The table lists the volume per atom, density and band gap of 15 crystals with the spinel structure. All values were calculated with PBE in VASP.

| crystal | volume per atom (Å³) | density (g/cm³) | band gap (eV) |
|---|---|---|---|
| ZnAl2O4 | 9.76 | 4.45 | 3.8 |
| FeAl2O4 | 9.87 | 4.18 | 0.0 |
| MnAl2O4 | 10.07 | 4.07 | 2.3 |
| LiV2O4 | 10.09 | 4.06 | 0.0 |
| Cr2NiO4 | 10.36 | 5.19 | 0.0 |
| Cr2CuO4 | 10.48 | 5.24 | 0.0 |
| LiTi2O4 | 10.77 | 3.67 | 0.0 |
| Mg2ZrO4 | 11.78 | 4.11 | 4.5 |
| Ga2CdO4 | 11.98 | 6.26 | 1.6 |
| In2CuO4 | 13.24 | 6.40 | 0.0 |
| Na2MoO4 | 13.98 | 3.49 | 4.3 |
| Cr2CuS4 | 17.04 | 4.12 | 0.0 |
| Li2ZnCl4 | 20.21 | 2.59 | 4.1 |
| Rb2WO4 | 20.67 | 4.81 | 4.4 |
| Ga2CdSe4 | 24.49 | 5.50 | 0.0 |

Ga2CdSe4 shows the largest volume per atom in the table, with 24.49 Å³. ZnAl2O4 lies at the other end, with 9.76 Å³. The table shows no clear relation between the volume per atom and the band gap. With 9.76 Å³ and 9.87 Å³, the volumes per atom of ZnAl2O4 and FeAl2O4 are close. Their band gaps of 3.8 eV and 0.0 eV are not.